Calculated density, lattice parameter a and minimum direct gap of crystals of space group I4/mcm that contain fluorine

The following entries cover 8 crystals of space group I4/mcm that contain fluorine. Their density, lattice parameter a and minimum direct gap are calculated values, obtained with PBE in GPAW. The mean atomic mass is not a calculated result but follows directly from the formula.

```json
[
  {"crystal": "CsPbF3", "density (g/cm³)": 5.7, "mean atomic mass (u)": 79.42, "a (Å)": 6.85, "minimum direct gap (eV)": 3.0},
  {"crystal": "BaPdF4", "density (g/cm³)": 4.9, "mean atomic mass (u)": 53.29, "a (Å)": 6.28, "minimum direct gap (eV)": 1.3},
  {"crystal": "PdPbF4", "density (g/cm³)": 6.6, "mean atomic mass (u)": 64.94, "a (Å)": 5.99, "minimum direct gap (eV)": 0.9},
  {"crystal": "SrPdF4", "density (g/cm³)": 4.7, "mean atomic mass (u)": 45.01, "a (Å)": 5.93, "minimum direct gap (eV)": 1.1},
  {"crystal": "AgAuF4", "density (g/cm³)": 6.7, "mean atomic mass (u)": 63.47, "a (Å)": 5.88, "minimum direct gap (eV)": 1.1},
  {"crystal": "NaHF2", "density (g/cm³)": 2.5, "mean atomic mass (u)": 15.50, "a (Å)": 5.27, "minimum direct gap (eV)": 6.8},
  {"crystal": "AlTlF4", "density (g/cm³)": 5.8, "mean atomic mass (u)": 51.23, "a (Å)": 5.20, "minimum direct gap (eV)": 4.2},
  {"crystal": "LiHF2", "density (g/cm³)": 2.4, "mean atomic mass (u)": 11.49, "a (Å)": 4.94, "minimum direct gap (eV)": 7.8}
]
```

In this table the largest lattice parameter a belongs to CsPbF3 (6.85 Å) and the smallest to LiHF2 (4.94 Å). There is a general tendency for the mean atomic mass to be higher in crystals with a larger lattice parameter a. The tendency does not hold for BaPdF4 and PdPbF4. With a lattice parameter a of 6.28 Å, BaPdF4 exceeds PdPbF4 (5.99 Å), while its mean atomic mass of 53.29 u is lower than the 64.94 u of PdPbF4. The lattice parameters a of NaHF2 and AlTlF4, 5.27 Å and 5.20 Å, are nearly equal, whereas their mean atomic masses, 15.50 u and 51.23 u, are distinctly apart. PBE usually gives volumes slightly larger than measured, and so densities slightly too low.